# Defect formation energy and outward shift of the neighbours for a set of point defects in crystals that contain antimony

For 12 point defects in crystals that contain antimony, we calculated the defect formation energy and outward shift of the neighbours with MACE-MPA-0, using MACE 0.3.16. The results are collected in the table.

\begin{tabular}{lrrrr}
\hline
crystal & crystal structure & defect & defect formation energy (eV) & mean outward shift of neighbours (Å) \\
\hline
CaZn2Sb2 & P-3m1 & Ca vacancy, cell of 29 atoms & 2.7 & -0.1 \\
Al2SbAs & R3m & As-on-Sb antisite, cell of 28 atoms & -0.7 & -0.2 \\
GeSb2Te3S & – & Sb vacancy (site 1 of 2), sheet, cell of 27 atoms & 0.7 & 0.1 \\
NaBeSb & P6\_3/mmc & Sb-on-Be antisite, −1.6\% biaxial strain in the (0001) plane, cell of 24 atoms & 1.3 & 0.1 \\
Al2InBSb4 & Pmm2 & Sb-on-Al antisite, cell of 32 atoms & 0.9 & 0.2 \\
Cu4SbAs & P4mm & Sb vacancy, cell of 23 atoms & 1.3 & 0.0 \\
InAlSb2 & P-4m2 & In-on-Sb antisite, cell of 32 atoms & 1.1 & 0.0 \\
LiPd2Sb & Heusler & Li-on-Sb antisite, cell of 32 atoms & 0.7 & 0.0 \\
AlGaSbAs & R3m & Al-on-As antisite, cell of 28 atoms & 2.0 & 0.0 \\
LiTi2SbS6 & R3 & Li-on-Ti antisite (site 2 of 2), cell of 30 atoms & 2.6 & 0.1 \\
AlIn2SbAs2 & I-4m2 & Al-on-Sb antisite, −3\% biaxial strain in the (001) plane, cell of 30 atoms & 0.9 & -0.2 \\
Sr2Ca2Sb2O & Imm2 & Sr-on-Ca antisite (14-fold site), cell of 35 atoms & 0.3 & 0.1 \\
\hline
\end{tabular}

Of all crystals in the table, the Ca vacancy in CaZn2Sb2 has the highest defect formation energy (2.7 eV), and the As-on-Sb antisite in Al2SbAs has the lowest defect formation energy (-0.7 eV). The defect formation energy and the outward shift of the neighbours vary here without any evident relation to each other.